Calculated volume per atom, bulk modulus and density for crystals that contain selenium

Below are 16 crystals that contain selenium with their volume per atom, bulk modulus and density, all computed at the PBE+D3(BJ) level using VASP.

```
crystal      structure  volume per atom (Å³)  bulk modulus (GPa)  density (g/cm³)
GaIn3TeSe3          Pm                29.403               26.76              5.5
InSe               R3m                29.316               26.99              5.5
Ga2In2TeSe3       P3m1                28.416               27.61              5.4
Sb4Te3Se2S          Cm                28.319               39.89              6.2
HgSnSe2             Cm                26.302               29.85              7.5
HgSe            P3_221                25.922               29.77              9.0
Ga3InSe3S         P3m1                24.755               31.01              5.0
Se5S                C2                24.209               24.84              4.9
In4SeS3             P1                23.893               35.49              5.5
As2Se3            C2/m                22.892               34.22              5.6
Hf3Se2S4          P3m1                22.411               39.03              6.8
MoSe2              R3m                19.696               56.28              7.1
NbWSe2S2          P3m1                19.224               58.36              7.2
Pt3Se4S2          C2/m                19.061               66.17              9.3
Re2Se3S           P3m1                18.395               47.25              9.6
Pt4SeS7           P3m1                17.640               60.28              8.5
```

In this set, the bulk modulus is highest for Pt3Se4S2 (66.17 GPa) and lowest for Se5S (24.84 GPa). As the volume per atom rises, the bulk modulus mostly drops, though not in every case. Despite a volume per atom of 28.319 Å³, larger than the 24.209 Å³ of Se5S, Sb4Te3Se2S has a bulk modulus of 39.89 GPa, which is higher than the 24.84 GPa of Se5S. NbWSe2S2 is another exception: its volume per atom of 19.224 Å³ is larger than the 18.395 Å³ of Re2Se3S, yet its bulk modulus of 58.36 GPa is higher than the 47.25 GPa of Re2Se3S. The 5 crystals that contain indium have a mean bulk modulus of 29.57 GPa, the others 44.18 GPa.